# A table of density of states near the Fermi level, net spin moment per atom and degree of spin polarisation near the Fermi level for crystals that contain chromium

Using SIESTA 5.4.2 with optB88-vdW, we obtained the density of states near the Fermi level, net spin moment per atom and degree of spin polarisation near the Fermi level of 7 crystals that contain chromium, listed below. Structural relaxation was done separately, with PBE.

<table>
<tr><th>crystal</th><th>DOS within 0.2 eV of the Fermi level (states/eV per atom)</th><th>net moment per atom (μB)</th><th>degree of spin polarisation (%)</th></tr>
<tr><td>Hf4Cr2CN (P-3m1)</td><td>0.62</td><td>0.584</td><td>1.9</td></tr>
<tr><td>Ti4Cr2CN (P-3m1)</td><td>0.63</td><td>0.524</td><td>2.2</td></tr>
<tr><td>MnCrAlSb (P2_1)</td><td>0.79</td><td>0.802</td><td>8.0</td></tr>
<tr><td>CrMoC2 (P4/mmm)</td><td>0.51</td><td>0.480</td><td>10.6</td></tr>
<tr><td>Cr2AsP (P-6m2)</td><td>0.63</td><td>1.130</td><td>24.1</td></tr>
<tr><td>ScCrB4 (Pmmm)</td><td>0.23</td><td>0.191</td><td>26.7</td></tr>
<tr><td>Cr2GaCo (Heusler)</td><td>1.15</td><td>1.452</td><td>60.5</td></tr>
</table>

Crystals with a higher density of states near the Fermi level tend to have a larger net spin moment per atom as well. Ti4Cr2CN and Hf4Cr2CN go against this trend: Ti4Cr2CN has the higher density of states near the Fermi level of the two (0.63 states/eV per atom against 0.62 states/eV per atom), yet its net spin moment per atom is smaller (0.524 μB against 0.584 μB). The density of states near the Fermi level hardly separates Hf4Cr2CN (0.62 states/eV per atom) from Cr2AsP (0.63 states/eV per atom), whereas the net spin moment per atom does (0.584 μB versus 1.130 μB). Among these crystals, Cr2GaCo has the highest density of states near the Fermi level (1.15 states/eV per atom) and ScCrB4 the lowest (0.23 states/eV per atom).